## Films that contain tin: surface energy, minimum direct gap and ionisation energy

The table lists the surface energy, minimum direct gap and ionisation energy of 11 films that contain tin, calculated with PBEsol in VASP.

| crystal | crystal structure | film | surface energy (J/m²) | minimum direct gap (eV) | ionisation energy (eV) |
|---|---|---|---|---|---|
| GeSnO4(001) | I4_1/a | 10.7 Å | 0.67 | 1.3 | 7.858 |
| SnO2(110) | Pbcn | 11.0 Å | 1.35 | 1.1 | 7.221 |
| HfSnS3(010) | Pnma | 5.5 Å | 0.66 | 1.6 | 5.796 |
| La2CdSnO6(001) | P2_1/c | 12.0 Å | 0.88 | 1.7 | 5.330 |
| PtSnS(001) | P2_13 | 9.2 Å | 1.00 | 0.7 | 5.106 |
| CdSnTeSe(11-20) | R3m | 4.3 Å | 0.20 | 1.9 | 5.072 |
| SnPb2Te2Se(10-10) | P-3m1 | 7.7 Å | 0.40 | 0.7 | 4.800 |
| SnPb4Se5(100) | I4/mmm | 4.3 Å | 0.27 | 1.3 | 4.671 |
| Ge3SnTe4(010) | Cm | 4.2 Å | 0.28 | 0.5 | 4.396 |
| GeSnS2(010) | Cm | 5.8 Å | 0.42 | 0.6 | 4.334 |
| GeSnTe2(110) | P4/mmm | 12.2 Å | 0.19 | 0.5 | 4.176 |

Crystals with a higher surface energy tend to have a higher ionisation energy. The tendency does not hold for GeSnS2(010) and CdSnTeSe(11-20). The surface energy of GeSnS2(010), 0.42 J/m², is higher than that of CdSnTeSe(11-20), 0.20 J/m², but its ionisation energy, 4.334 eV, is lower than the 5.072 eV of CdSnTeSe(11-20). Likewise, PtSnS(001) has a higher surface energy than GeSnO4(001) (1.00 J/m² versus 0.67 J/m²), while the ionisation energy of PtSnS(001) is lower (5.106 eV versus 7.858 eV).